Crystals of space group P-3m1: band gaps

None of the values below were measured. The band gaps of these 7 crystals of space group P-3m1 were calculated with LAK in VASP. The structures themselves come from an earlier relaxation with r2SCAN. Mean atomic mass comes straight from the formula rather than from the calculations.

| crystal | band gap (eV) | mean atomic mass (u) |
|---|---|---|
| SrMg2P2 | 2.119 | 40 |
| SrMg2As2 | 1.951 | 57 |
| Cs2PtC2 | 1.388 | 97 |
| TiTa2C3 | 0.000 | 74 |
| TaNbN2 | 0.000 | 75 |
| SrMg2Sb2 | 1.417 | 76 |
| CaCd2P2 | 1.821 | 65 |

As a rule, the band gap falls as the mean atomic mass rises in this table. Not every pair fits. With a mean atomic mass of 76 u, SrMg2Sb2 is ahead of TiTa2C3 at 74 u, but its band gap of 1.417 eV is larger than the 0.000 eV of TiTa2C3. In mean atomic mass, TaNbN2 and SrMg2Sb2 hardly differ (75 u and 76 u), yet the band gap of TaNbN2 is 0.000 eV while that of SrMg2Sb2 is 1.417 eV.